Status of the density of states near the Fermi level and work function calculations for films that contain niobium

So far I have finished 12 films that contain niobium. The table shows their density of states near the Fermi level and work function, all calculated with r2SCAN+SOC in the unnamed code. The crystal structures used here had already been relaxed with PBEsol before I ran these calculations.

| crystal | crystal structure | film | DOS within 0.2 eV of the Fermi level (states/eV per atom) | work function (eV) |
|---|---|---|---|---|
| TaNbAsP(010) | Imm2 | 10.2 Å | 0.5 | 4.7 |
| TaNbC2(10-10) | P-3m1 | 8.1 Å | 0.3 | 4.6 |
| NbMoAs2(10-10) | P-3m1 | 8.6 Å | 0.7 | 4.6 |
| NbAlMo(11-20) | P3m1 | 4.5 Å | 1.0 | 4.4 |
| TiNbSi4(110) | F222 | 6.2 Å | 0.6 | 4.2 |
| Zr3Nb2C5(110) | – | 8 Å, Nb at the surface | 0.4 | 4.2 |
| TaNbN2(11-20) | P-6m2 | 4.4 Å | 0.6 | 4.2 |
| Ta2NbSi3C6(11-20) | – | 10 Å, Nb at the surface | 0.2 | 3.9 |
| TaNbN(11-20) | P3m1 | 4.6 Å | 0.6 | 3.5 |
| Nb4CN2(100) | I-4m2 | 4.4 Å | 0.6 | 3.2 |
| HfTi2NbN4(010) | C2/m | 6.1 Å | 0.5 | 3.2 |
| NbVN2(110) | Cmc2_1 | 7.9 Å | 0.6 | 2.8 |

Among these results, NbVN2(110) has the smallest work function (2.8 eV) and TaNbAsP(010) the largest work function (4.7 eV). The values of work function do not follow the density of states near the Fermi level in any obvious way.